Using HSE06 in VASP, the formation energy, Fermi velocity and mean nearest-neighbour distance were calculated for 7 crystals of two elements, and these values make up the table below. The mean atomic mass is included for comparison, and it is obtained from the chemical formula rather than from the calculations.

```
crystal     structure  mean atomic mass (u)  formation energy (eV/atom)  mean Fermi velocity (×10⁵ m/s)  mean nearest-neighbour distance (Å)
CuPd        CsCl type                 84.98                     −0.2182                          10.438                                2.599
PdTe      zinc blende                117.01                     −0.2168                           9.296                                2.583
TaC       zinc blende                 96.48                     −0.1743                           9.045                                2.079
PdTe        NiAs type                117.01                     −0.4763                           7.380                                2.791
Pd2Si    antifluorite                 80.31                     −0.7407                           7.222                                2.458
ZrS            P4/nmm                 61.64                     −1.6089                           6.222                                2.609
ZrS       zinc blende                 61.64                     −1.0229                           4.232                                2.472
```

The two ends of the range of Fermi velocity are CuPd, with the highest Fermi velocity of 10.438 ×10⁵ m/s, and ZrS (zinc blende), with the lowest Fermi velocity of 4.232 ×10⁵ m/s. The Fermi velocity and the formation energy appear to be linked, since a higher Fermi velocity generally comes with a higher formation energy in this set. When CuPd and TaC are compared, the tendency is reversed: CuPd has the higher Fermi velocity, 10.438 ×10⁵ m/s against 9.045 ×10⁵ m/s, yet its formation energy is lower, −0.2182 eV/atom against −0.1743 eV/atom. The 4 crystals that contain palladium have a mean Fermi velocity of 8.584 ×10⁵ m/s, compared with 6.500 ×10⁵ m/s for the rest.